Each row holds one of 15 crystals of two elements, with its volume per atom, density of states near the Fermi level and maximum zone-centre phonon frequency without LO shift as calculated by PBEsol in the unnamed code.

| crystal | structure | volume per atom (Å³) | DOS within 0.2 eV of the Fermi level (states/eV per atom) | max. phonon at Γ, no LO shift (cm⁻¹) |
|---|---|---|---|---|
| ScAl3 | Cu3Au type | 16.868 | 0.316 | 337.3 |
| Cr3Ge | Pm-3n | 11.607 | 0.744 | 329.5 |
| Al7Ag | Cmmm | 16.280 | 0.330 | 324.2 |
| Al5Ag | C2/m | 16.317 | 0.382 | 301.9 |
| OsMo3 | Pm-3n | 15.086 | 1.012 | 288.6 |
| WMo3 | Immm | 15.422 | 0.567 | 268.0 |
| NbMo3 | Cmmm | 15.811 | 0.502 | 262.1 |
| Cu4W | I4/m | 12.261 | 0.719 | 250.0 |
| Rh2Ru | Immm | 13.430 | 0.929 | 226.8 |
| HfIr3 | Cu3Au type | 15.099 | 0.680 | 178.9 |
| Ta8Pd | I4/mmm | 17.289 | 0.749 | 177.4 |
| InGe | I-4m2 | 22.117 | 0.493 | 153.0 |
| NaHg2 | P6/mmm | 23.206 | 0.318 | 133.0 |
| AgSn3 | I4/mmm | 23.888 | 0.457 | 124.8 |
| ZnCd | CsCl type | 17.892 | 0.365 | 121.6 |

Cr3Ge shows the smallest volume per atom (11.607 Å³), while AgSn3 shows the largest (23.888 Å³). The data show a tendency for the density of states near the Fermi level to fall as the volume per atom rises, so crystals with a larger volume per atom mostly show a lower density of states near the Fermi level. Compare AgSn3 with ScAl3: AgSn3 has a larger volume per atom (23.888 Å³ against 16.868 Å³), and still its density of states near the Fermi level is higher (0.457 states/eV per atom against 0.316 states/eV per atom). Ta8Pd and WMo3 give another counterexample. Compared with WMo3, Ta8Pd shows a larger volume per atom (17.289 Å³ versus 15.422 Å³) together with a higher density of states near the Fermi level (0.749 states/eV per atom versus 0.567 states/eV per atom). OsMo3 and HfIr3 have nearly the same volume per atom (15.086 Å³ and 15.099 Å³) but clearly different densities of states near the Fermi level (1.012 states/eV per atom and 0.680 states/eV per atom).